Computed band gaps of crystals of space group Cm

This log entry collects the band gaps of 11 crystals of space group Cm, calculated at the HSE06@PBE level in GPAW. Before these calculations, all crystal structures had been relaxed with PBE. Mean atomic mass comes from the chemical formula, not from the calculations.

```
crystal      band gap (eV)  mean atomic mass (u)
Ca2Be4As3P            1.34                 37.19
Cd4B3SbO10            2.80                 42.43
MgZn5S6               3.32                 45.30
Al4SbAsP2             1.42                 45.82
YAl3In4N8             1.85                 46.32
Al3GaIn2P6            2.13                 47.18
Si7Ge4Sn3             0.79                 60.23
AlGa7As7P             1.13                 66.90
MgZn5Se6              2.28                 68.75
ZnPb2Se2S             1.65                111.63
Mg2Cd3HgTe6           1.48                112.67
```

No clear relation between band gap and mean atomic mass shows up in this table. At the top of the range sits MgZn5S6, with a band gap of 3.32 eV. Si7Ge4Sn3 is at the bottom with 0.79 eV.